We ran SevenNet-0 calculations in SevenNet for 8 point defects in crystals that contain antimony, and the table shows the resulting maximum shift of a host atom and outward shift of the neighbours.

| crystal | crystal structure | defect | max. shift of a host atom (Å) | mean outward shift of neighbours (Å) |
|---|---|---|---|---|
| Al4BSbAs4 | Imm2 | As vacancy (site 4 of 4), cell of 29 atoms | 0.55 | 0.043 |
| CoSbS | Pmn2_1 | Sb-on-Co antisite, cell of 24 atoms | 0.46 | 0.341 |
| GaSb | I-4m2 | Sb vacancy, cell of 31 atoms | 0.39 | -0.025 |
| SrCuSb | P6_3/mmc | Sb vacancy, cell of 23 atoms | 0.26 | 0.265 |
| AlGa5Sb6 | C222 | Ga vacancy (site 3 of 3), cell of 23 atoms | 0.25 | -0.235 |
| In2SbP | P-4m2 | P-on-Sb antisite, cell of 32 atoms | 0.21 | -0.209 |
| InBi2SbTe6 | – | Sb-on-Bi antisite (site 1 of 2), sheet, cell of 20 atoms | 0.10 | -0.046 |
| Al4Sb2AsP | R3m | Al-on-Sb antisite (site 2 of 2), cell of 32 atoms | 0.10 | -0.086 |

On the whole, outward shift of the neighbours and maximum shift of a host atom rise together here: a larger outward shift of the neighbours usually comes with a larger maximum shift of a host atom. An example that goes the other way: the outward shift of the neighbours of the Sb-on-Bi antisite in InBi2SbTe6 (-0.046 Å) is larger than that of the Ga vacancy in AlGa5Sb6 (-0.235 Å), and still the Sb-on-Bi antisite in InBi2SbTe6 has a smaller maximum shift of a host atom, 0.10 Å compared with 0.25 Å. The outward shift of the neighbours spans from -0.235 Å for the Ga vacancy in AlGa5Sb6 up to 0.341 Å for the Sb-on-Co antisite in CoSbS.